Calculated electron affinity, band gap and ionisation energy for films with (100) faces

We consider 14 films with (100) faces. Their electron affinity, band gap and ionisation energy were calculated with GPAW at the HSE06@PBE level and are listed below. The crystal structures had been relaxed with PBE before these calculations.

| crystal | crystal structure | film | electron affinity (eV) | band gap (eV) | ionisation energy (eV) |
|---|---|---|---|---|---|
| SiGeO4(100) | Cmmm | 15.3 Å | 4.97 | 4.4 | 9.365 |
| Ga2InN3(100) | Cmc2_1 | 5.0 Å | 4.63 | 2.1 | 6.731 |
| Cs2SnCl6(100) | Fm-3m | 3.8 Å | 3.66 | 4.3 | 8.000 |
| Cd3Te2S(100) | I-4m2 | 4.5 Å | 3.49 | 2.3 | 5.810 |
| GaAlP2(100) | P-4m2 | 17.5 Å | 4.09 | 1.9 | 5.962 |
| Si2Sn(100) | I-4m2 | 8.3 Å, H-capped | 3.40 | 1.4 | 4.843 |
| GaPSe4(100) | I-4 | 12.0 Å | 4.24 | 2.2 | 6.451 |
| Al2GaAs3(100) | I-4m2 | 8.1 Å | 3.81 | 1.8 | 5.625 |
| SiGe2(100) | C2/m | 12.0 Å, H-capped | 3.19 | 1.5 | 4.734 |
| GeSnO4(100) | Pmn2_1 | 7.7 Å | 6.11 | 1.9 | 8.033 |
| AlGaTeO6(100) | P-42_1m | 6.9 Å | 6.34 | 2.8 | 9.100 |
| AlGa2As3(100) | Imm2 | 10.2 Å | 3.94 | 1.5 | 5.439 |
| Si2Ge(100) | C2/m | 17.7 Å, H-capped | 3.48 | 1.4 | 4.850 |
| AlGa2InO6(100) | – | 12 Å, In at the surface | 3.99 | 3.8 | 7.805 |

On the whole, the crystals with the higher ionisation energy are also those with the larger electron affinity. Not every pair follows this pattern. For Cs2SnCl6(100) the ionisation energy is 8.000 eV and for GaAlP2(100) it is 5.962 eV, so Cs2SnCl6(100) has the higher ionisation energy, yet the electron affinity of Cs2SnCl6(100), 3.66 eV, is smaller than the 4.09 eV of GaAlP2(100). Another case that does not follow the tendency concerns Cd3Te2S(100) and AlGa2As3(100). Cd3Te2S(100) has the higher ionisation energy of the two (5.810 eV compared with 5.439 eV), whereas its electron affinity is smaller, at 3.49 eV compared with 3.94 eV for AlGa2As3(100). The ionisation energy of Cs2SnCl6(100), 8.000 eV, lies close to that of GeSnO4(100), 8.033 eV. The electron affinity, however, is 3.66 eV for Cs2SnCl6(100) and 6.11 eV for GeSnO4(100). Of the crystals in the table, 4 contain oxygen. Their mean electron affinity is 5.35 eV, and that of the others 3.79 eV.